Table of bulk modulus and density for crystals that contain aluminium

Below are bulk modulus and density of 10 crystals that contain aluminium. All values were calculated with PBEsol using the unnamed plane-wave code.

| crystal | structure | bulk modulus (GPa) | density (g/cm³) |
|---|---|---|---|
| Al3GaPt2 | Pn-3m | 140 | 8.8 |
| Ta2Al3C4 | P6_3/mmc | 225 | 8.2 |
| TiAlAg2 | P4/mmm | 120 | 7.4 |
| AlMo2B2 | Cmmm | 250 | 7.3 |
| Zr3Al3Ag2Pd | P-62m | 132 | 7.0 |
| AlGa2In3N6 | P3m1 | 157 | 6.2 |
| AlGa2InSbAs3 | Cm | 60 | 5.1 |
| Al6Sb3As2P | Pm | 63 | 3.9 |
| AlGa4P5 | I-4m2 | 85 | 3.8 |
| Al3GaTe2S4 | Cm | 28 | 3.6 |

Al3GaPt2 has the highest density in the table, 8.8 g/cm³, and Al3GaTe2S4 the lowest, 3.6 g/cm³. Crystals with a higher bulk modulus mostly have a higher density as well. Counterexample: AlMo2B2, bulk modulus 250 GPa, density 7.3 g/cm³, against Al3GaPt2, bulk modulus 140 GPa, density 8.8 g/cm³. The bulk modulus is higher for AlMo2B2, the density lower.